Calculated maximum gap near the Fermi level and defect formation energy for iodine vacancies in crystals that contain iodine

The values in this table were calculated, not taken from elsewhere: maximum gap near the Fermi level and defect formation energy for 6 iodine vacancies in crystals that contain iodine, from PBE+D3(BJ) runs in CP2K.

| crystal | crystal structure | defect | max. gap near the Fermi level (eV) | defect formation energy (eV) |
|---|---|---|---|---|
| PbI2 | P6_3mc | I vacancy (site 1 of 4), cell of 35 atoms | 1.09 | 1.351 |
| Pb2I3Cl | P3m1 | I vacancy (site 4 of 6), cell of 35 atoms | 1.06 | 2.743 |
| SbSeI | Pnma | I vacancy, cell of 23 atoms | 0.78 | 2.268 |
| ZnI2O6 | P3 | I vacancy (site 2 of 2), cell of 26 atoms | 1.44 | 6.997 |
| PI3 | R-3 | I vacancy, cell of 31 atoms | 0.68 | 1.720 |
| LiAgAu2I8 | P-1 | I vacancy (next to 1 Au and 2 Li), cell of 23 atoms | 1.74 | 1.551 |

In terms of maximum gap near the Fermi level, the I vacancy in LiAgAu2I8 was at the top with 1.74 eV and the I vacancy in PI3 at the bottom with 0.68 eV. Across these crystals, knowing the defect formation energy told little about the maximum gap near the Fermi level.

For the defect energies, the defects were neutral and atoms were exchanged with the pure elements.